**Calculated lattice parameter c, volume per atom and density of crystals of space group P4/nmm that contain antimony**

For 6 crystals of space group P4/nmm that contain antimony, the lattice parameter c, volume per atom and density were calculated with GPAW at the WC level and are given in the table. The mean atomic mass is not a result of the calculations. It follows directly from the chemical formula.

```
crystal,c (Å),volume per atom (Å³),mean atomic mass (u),density (g/cm³)
NaMgSb,7.645,27.1,56.4,3.448
KMgSb,8.189,31.2,61.7,3.287
RbMnSb,8.525,30.4,87.4,4.775
NaSnSb,6.635,32.5,87.8,4.490
KCdSb,8.173,31.2,91.1,4.854
CsCdSb,8.858,35.4,122.4,5.746
```

With 35.4 Å³, CsCdSb has the largest volume per atom in the table, while NaMgSb has the smallest, 27.1 Å³. There is a tendency for the mean atomic mass to be higher in crystals whose volume per atom is larger. One exception is KMgSb. Its volume per atom is larger than that of RbMnSb (31.2 Å³ against 30.4 Å³), but its mean atomic mass, 61.7 u, is lower than that of RbMnSb, 87.4 u.